Calculations with PBE in CP2K 2026.2 gave the effective hole mass, effective electron mass and band gap listed here for 11 crystals of four elements. Geometries were taken from a prior relaxation with PBEsol.

| crystal | hole mass (mₑ) | electron mass (mₑ) | band gap (eV) |
|---|---|---|---|
| Zr2HfTiO8 (I-42m) | 1.6 | 3.037 | 3.41 |
| BaHfAl2O6 (I-42m) | 1.0 | 1.564 | 3.47 |
| Sr2CaWO6 (Pmmn) | 1.7 | 1.283 | 2.93 |
| Li2TaAsO6 (R-3) | 2.5 | 0.677 | 2.68 |
| ZrHfGe2O8 (Cm) | 2.4 | 0.552 | 3.56 |
| MgZn3Si4N8 (P1) | 1.1 | 0.345 | 3.52 |
| BaAlInO4 (R3m) | 3.5 | 0.331 | 1.74 |
| YAgSO (R3m) | 0.5 | 0.272 | 0.99 |
| YAlGa2N4 (Pm) | 1.7 | 0.191 | 1.35 |
| AlGa4InP6 (R3) | 0.3 | 0.148 | 1.31 |
| Al2In3SbAs4 (Cm) | 0.1 | 0.033 | 0.36 |

The band gap is largest for ZrHfGe2O8 (3.56 eV) and smallest for Al2In3SbAs4 (0.36 eV). A larger effective electron mass is, as a rule, accompanied by a larger band gap.

Zr2HfTiO8 departs from this pattern relative to ZrHfGe2O8. Its effective electron mass is larger, 3.037 mₑ against 0.552 mₑ, while its band gap is smaller, 3.41 eV against 3.56 eV. Another case runs against the trend: Sr2CaWO6 has a larger effective electron mass than MgZn3Si4N8 (1.283 mₑ and 0.345 mₑ), but the band gap of Sr2CaWO6 is smaller, with 2.93 eV against 3.52 eV. Averaged over the 3 crystals that contain hafnium, the band gap is 3.48 eV. For the rest it is 1.86 eV. With PBE, calculated band gaps usually fall below measured values.